Using the unnamed code with r2SCAN, net spin moments per atom were calculated for 11 crystals of two elements. The table gives the results. The mean atomic mass is not a calculated result. It follows directly from the formula.

```
crystal,mean atomic mass (u),net moment per atom (μB)
Fe7Ge4 (P-6m2),62,1.490
Al3Fe4 (I4/mmm),43,1.335
MnSn2 (Fddd),97,1.137
CrSn2 (Fddd),96,1.039
MnSi (P2_13),42,1.012
CoRu (P3m1),80,0.825
MnGe2 (I4/mcm),67,0.715
Co2B (antifluorite),43,0.696
Ti3Ni2 (P-3m1),52,0.520
VO2 (I4/mmm),28,0.333
MnTe (R-3m),91,0.000
```

The net spin moment per atom ranges from 0.000 μB for MnTe to 1.490 μB for Fe7Ge4. Within this set, the mean atomic mass cannot be read off from the net spin moment per atom.